The volume per atom, band gap on the k-point mesh and formation energy listed here for 10 crystals of space group P1 are calculated values. We obtained them with PBE+U in VASP 6.6.1. A gap below 0.1 eV counts as zero.

| crystal | volume per atom (Å³) | gap on the k-point mesh (eV) | formation energy (eV/atom) |
|---|---|---|---|
| SrCr2As2O8 | 15.6 | 1.65 | −2.15 |
| Rb4Cr5O12 | 15.3 | 0.66 | −1.99 |
| Ba5V3Cr2O14 | 14.9 | 1.49 | −2.76 |
| Ba5Cr3Co2O14 | 14.8 | 0.96 | −2.44 |
| La4ZnFeO8 | 14.6 | 2.01 | −3.15 |
| Ba2LaCo3O7 | 14.3 | 0.00 | −2.33 |
| Na4Ti3Cr2O12 | 11.4 | 1.06 | −2.67 |
| MgTi2CrO6 | 10.8 | 1.04 | −3.12 |
| Mn6CoBiO12 | 10.8 | 0.00 | −1.85 |
| NdFe3Co4O12 | 10.6 | 0.54 | −1.66 |

If you separate the 4 crystals that contain cobalt from the others, their mean band gap on the k-point mesh is 0.38 eV, against 1.32 eV for the remainder. The band gap on the k-point mesh and the formation energy mostly move in opposite directions: a larger band gap on the k-point mesh usually comes with a lower formation energy. Compare SrCr2As2O8 with MgTi2CrO6. Although SrCr2As2O8 has the larger band gap on the k-point mesh (1.65 eV, against 1.04 eV), its formation energy of −2.15 eV/atom is higher than the −3.12 eV/atom of MgTi2CrO6. The same happens for Rb4Cr5O12 and Ba2LaCo3O7. Although Rb4Cr5O12 has a larger band gap on the k-point mesh (0.66 eV, against 0.00 eV for Ba2LaCo3O7), its formation energy is higher, at −1.99 eV/atom compared with −2.33 eV/atom.